# Calculated elastic constant C12 and density of crystals that contain indium

For this report I calculated the elastic constant C12 and density of 8 crystals that contain indium with HSE06, using the unnamed code, and the results are collected in the table.

| crystal | structure | C12 (GPa) | density (g/cm³) |
|---|---|---|---|
| InAuPd2 | P4/mmm | 110.2 | 13.09 |
| InAuSn | half-Heusler | 56.9 | 9.74 |
| InNi3 | I4/mmm | 111.0 | 9.56 |
| InNiSn | I4/mmm | 62.3 | 8.39 |
| In4CuPd | P4/mmm | 46.8 | 8.08 |
| V2In | I4/mmm | 121.2 | 7.63 |
| Ti2In | P6_3/mmc | 113.6 | 6.38 |
| GaIn3Sb2P2 | R3m | 35.1 | 5.21 |

At the top of the range for density is InAuPd2 with 13.09 g/cm³, and at the bottom is GaIn3Sb2P2 with 5.21 g/cm³. I could not find any clear relation between the elastic constant C12 and the density in this table. I found that InAuPd2 and InNi3 are very close in elastic constant C12, with 110.2 GPa and 111.0 GPa, while the density is 13.09 g/cm³ for the first and 9.56 g/cm³ for the second.